Films that contain vanadium: work function and density of states near the Fermi level from calculation

The table below lists the work function and density of states near the Fermi level of 7 films that contain vanadium, all calculated with PBEsol in SIESTA 5.4.2. All crystal structures were relaxed beforehand with PBE.

```
crystal       crystal structure                   film  work function (eV)  DOS within 0.2 eV of the Fermi level (states/eV per atom)
VReSi4(100)                C2/m                  3.9 Å                4.48                                                        1.4
VFeCoSi(110)              F-43m                  4.0 Å                4.47                                                        1.0
TaVN2(100)                 Imm2                  7.2 Å                3.98                                                        0.7
NbVO4(100)                I-4m2                  7.8 Å                4.48                                                        0.5
V2BC(110)                     –  8 Å, V at the surface                4.59                                                        0.4
VO2(100)               P4_2/mnm                  9.2 Å                5.70                                                        0.4
TiVO4(010)                 Cmmm                  6.6 Å                5.23                                                        0.3
```

At the upper end of the range of density of states near the Fermi level lies VReSi4(100) with 1.4 states/eV per atom, and at the lower end TiVO4(010) with 0.3 states/eV per atom. Crystals with a larger work function tend to have a lower density of states near the Fermi level. An exception is VReSi4(100): its work function (4.48 eV) is larger than that of TaVN2(100) (3.98 eV), yet its density of states near the Fermi level, 1.4 states/eV per atom, is higher than that of TaVN2(100) (0.7 states/eV per atom). The crystals VFeCoSi(110) and NbVO4(100) have almost the same work function, 4.47 eV and 4.48 eV, but clearly different values of density of states near the Fermi level, 1.0 states/eV per atom and 0.5 states/eV per atom.